Crystals of four elements: minimum direct gap and effective electron mass

All values in the table were calculated with revPBE using FLEUR. They cover the minimum direct gap and effective electron mass of 12 crystals of four elements. Structure relaxation was done separately, with PBEsol, before these calculations.

| crystal | minimum direct gap (eV) | electron mass (mₑ) |
|---|---|---|
| BaSrHf2O6 (Fm-3m) | 3.823 | 0.47 |
| ScAl2InO6 (P-3m1) | 3.262 | 0.45 |
| Al2BAsP2 (I-4m2) | 0.812 | 0.33 |
| MgCdSn2O6 (R3) | 1.994 | 0.24 |
| MgFePbH6 (F-43m) | 0.753 | 0.82 |
| Li2TaNbO6 (R-3) | 3.070 | 0.63 |
| AlB2PN2 (P3m1) | 1.157 | 0.41 |
| ZnCdSn2O6 (R3) | 1.467 | 0.19 |
| HfSiSn2O8 (Cmmm) | 2.338 | 0.30 |
| SrCdAsI (Pmm2) | 1.404 | 0.22 |
| Al2GaInN4 (P4/mmm) | 2.423 | 0.27 |
| GeSnCO (R3m) | 1.650 | 0.25 |

The largest minimum direct gap belongs to BaSrHf2O6 and the smallest minimum direct gap to MgFePbH6. The effective electron mass does not follow the minimum direct gap in any clear way. Averaged over the 7 crystals that contain oxygen, the minimum direct gap is 2.515 eV, against 1.310 eV for the rest.